The table below lists the density and mean nearest-neighbour distance of 8 crystals that contain bismuth, all calculated with MACE-MPA-0 in MACE.

| crystal | structure | density (g/cm³) | mean nearest-neighbour distance (Å) |
|---|---|---|---|
| GaBiO3 | Cm | 7.89 | 1.982 |
| YAl2BiO6 | R32 | 6.86 | 2.006 |
| ScAu2BiO4 | P-3m1 | 9.13 | 2.105 |
| Sr2NbBiO6 | I4/m | 6.19 | 2.176 |
| SnPbBiSbCl2O4 | Amm2 | 6.60 | 2.413 |
| Li12BiSb3 | Pm-3m | 3.80 | 2.842 |
| BaMnPbBi | Imm2 | 7.54 | 3.161 |
| GaBi5 | P-62m | 10.21 | 3.378 |

Comparing the density with the mean nearest-neighbour distance, no clear trend emerges across these crystals. Of all the entries, GaBi5 reaches the highest density (10.21 g/cm³), while Li12BiSb3 has the lowest density (3.80 g/cm³).